Tellurium-doped crystals that contain sulfur: distance to the site's neighbours, change in volume per atom and gap between filled and empty levels

Listed: distance to the site's neighbours, change in volume per atom and gap between filled and empty levels of 14 tellurium-doped crystals that contain sulfur. All values were calculated with PBE+D3(BJ) in GPAW 26.7.0.

```
crystal    crystal structure                      defect  mean distance to neighbours (Å)  change in volume (%)  gap between filled and empty levels (eV)
Ga2SeS                   R3m  Te-doped, cell of 28 atoms                            2.648                 2.952                                     1.059
ZrHfSeS3                P3m1  Te-doped, cell of 24 atoms                            2.863                 2.886                                     0.069
MoSeS                  P-3m1  Te-doped, cell of 24 atoms                            2.690                 2.730                                     0.643
PtSnS4                  P2/m  Te-doped, cell of 24 atoms                            2.796                 2.723                                     0.501
ZrSnS4                  P2/m  Te-doped, cell of 24 atoms                            2.935                 2.489                                     0.000
Sn2SeS3                 P3m1  Te-doped, cell of 24 atoms                            2.864                 2.457                                     0.531
GaIn3Se3S               P3m1  Te-doped, cell of 32 atoms                            2.797                 2.446                                     0.503
WSeS                     R3m  Te-doped, cell of 36 atoms                            2.692                 2.252                                     0.836
Hf3SeS5                 P3m1  Te-doped, cell of 36 atoms                            2.860                 2.047                                     0.488
Sn3SeS5                 P3m1  Te-doped, cell of 36 atoms                            2.859                 1.901                                     0.754
TiSnSeS3                P3m1  Te-doped, cell of 24 atoms                            2.798                 1.825                                     0.000
Mo2SeS3                 Pmm2  Te-doped, cell of 24 atoms                            2.683                 1.705                                     0.697
ZrHfSe3S                P3m1  Te-doped, cell of 24 atoms                            2.863                 1.368                                     0.036
W2Se3S                 P-6m2  Te-doped, cell of 36 atoms                            2.698                 0.991                                     0.544
```

- Te-doped GaIn3Se3S and Te-doped TiSnSeS3 have nearly the same distance to the site's neighbours (2.797 Å and 2.798 Å) but clearly different gaps between filled and empty levels (0.503 eV and 0.000 eV).
- Crystals with a larger distance to the site's neighbours mostly have a smaller gap between filled and empty levels.
- Te-doped Sn2SeS3 and Te-doped TiSnSeS3 run against this. Te-doped Sn2SeS3 has the larger distance to the site's neighbours (2.864 Å against 2.798 Å), but its gap between filled and empty levels, 0.531 eV, is larger than the 0.000 eV of Te-doped TiSnSeS3.
- Split by whether they contain zirconium, the crystals give mean gaps between filled and empty levels of 0.035 eV (3 crystals) and 0.596 eV (the rest).